# Films with (010) faces: ionisation energy, band gap, surface energy and electron affinity

The table below lists the ionisation energy, band gap, surface energy and electron affinity of 9 films with (010) faces, calculated with PBEsol in GPAW.

| crystal | crystal structure | film | ionisation energy (eV) | band gap (eV) | surface energy (J/m²) | electron affinity (eV) |
|---|---|---|---|---|---|---|
| TiSiO4(010) | Cmmm | 9.5 Å | 7.4 | 0.6 | 1.27 | 6.8 |
| Zn2NCl(010) | Pna2_1 | 10.9 Å | 6.3 | 2.1 | 0.77 | 4.2 |
| AlInP2(010) | Cm | 10.0 Å | 5.5 | 1.5 | 0.74 | 3.9 |
| LuTaO4(010) | P2/c | 16.2 Å | 7.7 | 4.0 | 0.73 | 3.7 |
| Al3InAs4(010) | Cm | 8.2 Å | 5.3 | 1.1 | 0.71 | 4.2 |
| AlH3(010) | Pnnm | 11.0 Å | 6.2 | 2.7 | 0.50 | 3.4 |
| ZnCd2Te3(010) | Imm2 | 6.7 Å | 5.1 | 1.5 | 0.31 | 3.6 |
| Na2Ag3Cl5(010) | C2/m | 7.9 Å | 5.3 | 1.9 | 0.28 | 3.4 |
| AlGaS3(010) | C2/m | 7.2 Å | 5.3 | 1.1 | 0.24 | 4.3 |

The highest ionisation energy in the set belongs to LuTaO4(010) (7.7 eV), and the lowest belongs to ZnCd2Te3(010) (5.1 eV). As a rule, though with exceptions, a crystal whose ionisation energy is higher also has a higher surface energy. Among the crystals that break the pattern are LuTaO4(010) and Zn2NCl(010), where a higher ionisation energy for LuTaO4(010) (7.7 eV against 6.3 eV) goes with a lower surface energy (0.73 J/m² against 0.77 J/m²). AlGaS3(010) and ZnCd2Te3(010) likewise run against the tendency, since AlGaS3(010) combines the higher ionisation energy of the two, 5.3 eV versus 5.1 eV, with a surface energy of 0.24 J/m² that is lower than the 0.31 J/m² found for ZnCd2Te3(010).